## Crystals that contain cobalt: shear modulus and elastic constant C44

Shown below are 10 crystals that contain cobalt with their shear modulus and elastic constant C44. All values were calculated with EAM using LAMMPS.

```
crystal            shear modulus (GPa)  C44 (GPa)
FeCo2Au4 (R-3m)                     44       38.9
Co5CuAg2 (P3m1)                     44       37.4
Fe2Co3Cu3 (P-4m2)                   50       90.0
FeCoNiPd (R3m)                      51       44.9
Co3Ni2Pd2 (R3m)                     56       49.1
FeCoPt2 (R-3m)                      58       50.8
Co2NiPt (P4/mmm)                    58       91.1
Co6NiPt (P4/mmm)                    59       96.0
Fe4CoPt5 (P4/mmm)                   59       89.8
Co2Ni2Pt (R-3m)                     62       57.8
```

There is a tendency for a higher shear modulus to go with a higher elastic constant C44. One counterexample is FeCoPt2, whose shear modulus of 58 GPa is higher than that of Fe2Co3Cu3 (50 GPa), although its elastic constant C44, 50.8 GPa, is lower than the 90.0 GPa of Fe2Co3Cu3. The same holds for Co2Ni2Pt and Co2NiPt: although Co2Ni2Pt has a higher shear modulus, 62 GPa compared with 58 GPa, its elastic constant C44 (57.8 GPa) is lower than that of Co2NiPt (91.1 GPa). Taking the 5 crystals that contain platinum as a group, their mean shear modulus is 59 GPa. The remaining crystals average 49 GPa.